## Maximum shift of a host atom and outward shift of the neighbours of selected point defects in crystals that contain antimony

For 15 point defects in crystals that contain antimony, the maximum shift of a host atom and outward shift of the neighbours given below were computed with VASP 6.6.1 at the PBEsol level.

| crystal | crystal structure | defect | max. shift of a host atom (Å) | mean outward shift of neighbours (Å) |
|---|---|---|---|---|
| Al5GaSb6 | Pm | Ga-on-Sb antisite (site 3 of 6), cell of 24 atoms | 0.128 | -0.11 |
| In3SbP2 | P3m1 | P-on-In antisite (next to 4 P), cell of 24 atoms | 0.323 | -0.22 |
| In3Sb2As | Imm2 | Sb vacancy (site 2 of 2), −0.75% biaxial strain in the (100) plane, cell of 29 atoms | 0.750 | -0.20 |
| AlIn2Sb3 | P3m1 | In vacancy (site 2 of 2), cell of 23 atoms | 0.458 | -0.43 |
| Al2GaSb2As | Imm2 | Ga-on-As antisite, cell of 30 atoms | 0.089 | -0.01 |
| Ge2BiSb3Te8 | Pm | Sb vacancy (next to 3 Sb and 3 Te), cell of 27 atoms | 0.303 | -0.13 |
| Al4SbAs2P | R3m | Al-on-Sb antisite, cell of 32 atoms | 0.138 | -0.06 |
| Al3Ga2Sb5 | Imm2 | Al-on-Sb antisite (next to 4 Al), cell of 30 atoms | 0.123 | -0.10 |
| AlIn3Sb4 | P3m1 | Sb-on-In antisite (site 3 of 3), cell of 32 atoms | 0.142 | 0.13 |
| Y3Au3Sb4 | I-43d | Sb vacancy, cell of 39 atoms | 0.100 | -0.10 |
| SrCu2Sb2 | P4/nmm | Cu vacancy (4-fold site), cell of 29 atoms | 0.055 | -0.02 |
| AlIn3Sb2P2 | R3m | In vacancy (next to 1 P and 3 Sb), cell of 31 atoms | 0.581 | -0.52 |
| Ga2InSb2As | P3m1 | Sb vacancy (next to 4 Ga), cell of 23 atoms | 0.832 | -0.19 |
| Al3SbAs2 | I-4m2 | As-on-Sb antisite, cell of 30 atoms | 0.145 | -0.15 |
| AlGa3Sb2As2 | Pmm2 | Ga vacancy (site 2 of 4), cell of 31 atoms | 0.449 | -0.39 |

The largest maximum shift of a host atom in the table, 0.832 Å, belongs to the Sb vacancy in Ga2InSb2As, and the smallest, 0.055 Å, to the Cu vacancy in SrCu2Sb2. A larger maximum shift of a host atom is, for the most part, accompanied by a smaller outward shift of the neighbours. A counterexample is given by the Sb-on-In antisite in AlIn3Sb4 and the Sb vacancy in Y3Au3Sb4. With a maximum shift of a host atom of 0.142 Å, the Sb-on-In antisite in AlIn3Sb4 exceeds the Sb vacancy in Y3Au3Sb4 (0.100 Å) in this respect, but its outward shift of the neighbours, 0.13 Å, is larger than the -0.10 Å found for the Sb vacancy in Y3Au3Sb4. The 6 crystals that contain indium have a mean maximum shift of a host atom of 0.514 Å, compared with 0.170 Å for the remaining entries.